This report covers 7 point defects in crystals that contain arsenic. Their outward shift of the neighbours and maximum shift of a host atom were obtained from PBE calculations carried out in VASP and are given in the following table.

```json
[
  {"crystal": "AlGa4In3As8", "crystal structure": "Pm", "defect": "Al-on-Ga antisite (site 4 of 4), cell of 32 atoms", "mean outward shift of neighbours (Å)": -0.009, "max. shift of a host atom (Å)": 0.013},
  {"crystal": "GaInAsP", "crystal structure": "P3m1", "defect": "Ga-on-In antisite, cell of 36 atoms", "mean outward shift of neighbours (Å)": -0.135, "max. shift of a host atom (Å)": 0.144},
  {"crystal": "In4Sb2AsP", "crystal structure": "Pm", "defect": "As-on-Sb antisite (site 2 of 2), cell of 32 atoms", "mean outward shift of neighbours (Å)": -0.128, "max. shift of a host atom (Å)": 0.147},
  {"crystal": "Al4InAs2P3", "crystal structure": "R3m", "defect": "Al-on-P antisite (next to 3 Al and 1 In), cell of 40 atoms", "mean outward shift of neighbours (Å)": 0.141, "max. shift of a host atom (Å)": 0.169},
  {"crystal": "Al4SbAs3", "crystal structure": "P-43m", "defect": "Al-on-As antisite, cell of 32 atoms", "mean outward shift of neighbours (Å)": 0.085, "max. shift of a host atom (Å)": 0.194},
  {"crystal": "NaCuAs", "crystal structure": "P6_3/mmc", "defect": "Cu-on-Na antisite, cell of 24 atoms", "mean outward shift of neighbours (Å)": -0.002, "max. shift of a host atom (Å)": 0.364},
  {"crystal": "SrPd2As2", "crystal structure": "I4/mmm", "defect": "As vacancy, cell of 24 atoms", "mean outward shift of neighbours (Å)": 0.362, "max. shift of a host atom (Å)": 0.496}
]
```

Of the crystals in the table, the As vacancy in SrPd2As2 has the largest outward shift of the neighbours, at 0.362 Å, and the Ga-on-In antisite in GaInAsP the smallest, at -0.135 Å. The table shows a tendency for maximum shift of a host atom and outward shift of the neighbours to increase together, though not without exceptions. The comparison of the Cu-on-Na antisite in NaCuAs with the Al-on-P antisite in Al4InAs2P3 runs against this tendency. Although the maximum shift of a host atom of the Cu-on-Na antisite in NaCuAs is larger, at 0.364 Å compared with 0.169 Å, its outward shift of the neighbours of -0.002 Å is smaller than the 0.141 Å of the Al-on-P antisite in Al4InAs2P3. Taking separately the 4 crystals that contain indium, one obtains a mean outward shift of the neighbours of -0.033 Å. The other crystals give a mean of 0.148 Å.